### Selected point defects in crystals that contain silicon: calculated change in volume per atom, distance to the site's neighbours and substitution energy

Listed below are 13 point defects in crystals that contain silicon with their change in volume per atom, distance to the site's neighbours and substitution energy. All values were computed with PBEsol using the unnamed code.

| crystal | crystal structure | defect | change in volume (%) | mean distance to neighbours (Å) | substitution energy (eV) |
|---|---|---|---|---|---|
| Ni4Si3Ge | R3 | Pb-doped, cell of 32 atoms | 3.18 | 2.621 | 2.220 |
| W3Si5Ge | Fmm2 | Zr-doped, cell of 27 atoms | 2.05 | 2.681 | -0.065 |
| SiGe2Sn | R3m | In-doped, cell of 32 atoms | 1.53 | 2.582 | 0.213 |
| Zn4SiSnO8 | F-43m | H-doped, cell of 56 atoms | 1.49 | 1.516 | 4.183 |
| W2MoSi6 | C222 | Nb-doped, cell of 36 atoms | 0.62 | 2.626 | -0.331 |
| PdPtSi2 | Pmc2_1 | Ga-doped, cell of 32 atoms | 0.61 | 2.677 | 2.655 |
| BaSi2 | P4_332 | Ge-doped, cell of 48 atoms | 0.30 | 2.495 | -0.145 |
| HfTiSi4 | F222 | Zr-doped, cell of 36 atoms | 0.30 | 2.737 | -0.087 |
| Ti2NiPtSi2 | Pmn2_1 | Pd-doped, cell of 24 atoms | -0.12 | 2.690 | 0.528 |
| NiSi2 | fluorite | Co-doped, cell of 24 atoms | -1.13 | 2.299 | -0.735 |
| CuAgHgSiSe4 | I-4 | Zn-doped, cell of 32 atoms | -1.41 | 2.529 | -0.602 |
| MoSi2 | P6_222 | B-doped, cell of 27 atoms | -1.57 | 2.538 | 1.313 |
| Pt2Si | I4/mmm | Mn-doped, cell of 24 atoms | -1.66 | 2.633 | 0.881 |

No trend linking distance to the site's neighbours to substitution energy is evident in the data. Although Pb-doped Ni4Si3Ge and In-doped SiGe2Sn nearly agree in distance to the site's neighbours, at 2.621 Å and 2.582 Å, their values of substitution energy are distinct: 2.220 eV and 0.213 eV. Of the crystals listed, Zr-doped HfTiSi4 has the largest distance to the site's neighbours (2.737 Å) and H-doped Zn4SiSnO8 the smallest (1.516 Å). Defects: neutral. Reference for exchanged atoms: the pure elements.